Results for crystals of three elements: maximum zone-centre phonon frequency without LO shift and mean nearest-neighbour distance

The 12 crystals of three elements in the table below were calculated with PBEsol in VASP 6.6.1, and for each we give the maximum zone-centre phonon frequency without LO shift and mean nearest-neighbour distance.

| crystal | max. phonon at Γ, no LO shift (cm⁻¹) | mean nearest-neighbour distance (Å) |
|---|---|---|
| BaPd2Sb2 (P4/mmm) | 189 | 2.8677 |
| MgInBi (P4/nmm) | 206 | 3.0633 |
| ZrZn2In (P4/mmm) | 220 | 2.9144 |
| Mg3Te2Se (I-4m2) | 295 | 2.6902 |
| GaAl3As4 (P3m1) | 373 | 2.4557 |
| Sr2PbO4 (Pbam) | 513 | 2.2851 |
| ZrMoN2 (R-3m) | 552 | 2.2029 |
| BaTiF6 (R-3m) | 607 | 1.9847 |
| Al3P2N (Imm2) | 655 | 2.0656 |
| YAuO2 (R-3m) | 659 | 2.0712 |
| LiSi2N3 (Cmc2_1) | 1060 | 1.7728 |
| CdSO4 (Pmn2_1) | 1090 | 1.6110 |

As a rule, though not a strict one, the maximum zone-centre phonon frequency without LO shift decreases as the mean nearest-neighbour distance increases. One departure concerns YAuO2 and BaTiF6. With 2.0712 Å, YAuO2 has a larger mean nearest-neighbour distance than BaTiF6 with 1.9847 Å, but its maximum zone-centre phonon frequency without LO shift is higher: 659 cm⁻¹ compared with 607 cm⁻¹. MgInBi has the largest mean nearest-neighbour distance in the table, at 3.0633 Å, and CdSO4 has the smallest mean nearest-neighbour distance, at 1.6110 Å.